This table covers 11 crystals that contain sulfur. For each, the maximum zone-centre phonon frequency without LO shift and density of states near the Fermi level were computed with WC. SIESTA 5.4.2 was used.

| crystal | structure | max. phonon at Γ, no LO shift (cm⁻¹) | DOS within 0.2 eV of the Fermi level (states/eV per atom) |
|---|---|---|---|
| PtSO | P4/nmm | 423.8 | 0.51 |
| SnSO | P4/nmm | 585.8 | 0.47 |
| Nb2S5 | I4/mmm | 512.1 | 0.45 |
| Cu2AuAsS4 | P-42m | 322.4 | 0.45 |
| Ta2S5 | I4/mmm | 540.9 | 0.43 |
| MgCuS2 | C2/m | 322.5 | 0.42 |
| CdCuS2 | C2/m | 319.3 | 0.35 |
| CaCd2S3 | Cmmm | 317.6 | 0.18 |
| SrCd2S3 | Cmmm | 300.7 | 0.14 |
| Sn2SeS | P3m1 | 212.8 | 0.12 |
| Pb2SO | Pmma | 299.3 | 0.05 |

At the top of the range in maximum zone-centre phonon frequency without LO shift stands SnSO, with 585.8 cm⁻¹. At the bottom stands Sn2SeS, with 212.8 cm⁻¹. The density of states near the Fermi level and the maximum zone-centre phonon frequency without LO shift tend to rise together. A higher density of states near the Fermi level is mostly found with a higher maximum zone-centre phonon frequency without LO shift. PtSO is an exception. Its density of states near the Fermi level is higher than that of Ta2S5 (0.51 states/eV per atom against 0.43 states/eV per atom). Yet its maximum zone-centre phonon frequency without LO shift, 423.8 cm⁻¹, is lower than that of Ta2S5, 540.9 cm⁻¹.